### Calculated mean nearest-neighbour distance and product of resistivity and mean free path of crystals that contain aluminium

Listed below are 6 crystals that contain aluminium together with their mean nearest-neighbour distance and product of resistivity and mean free path, as calculated in GPAW at the PBEsol level.

| crystal | structure | mean nearest-neighbour distance (Å) | resistivity × mean free path (×10⁻¹⁶ Ω m²) |
|---|---|---|---|
| LuAl3 | Cu3Au type | 2.94 | 12.45 |
| TiTaAlW | P4mm | 2.74 | 18.16 |
| Al2Mo | P4/mmm | 2.65 | 15.38 |
| AlCu3 | P4/mmm | 2.56 | 7.00 |
| TaAlCoIr | P4mm | 2.55 | 9.08 |
| AlGaCo2 | P4/mmm | 2.46 | 15.73 |

The product of resistivity and mean free path and the mean nearest-neighbour distance show no obvious connection across these crystals.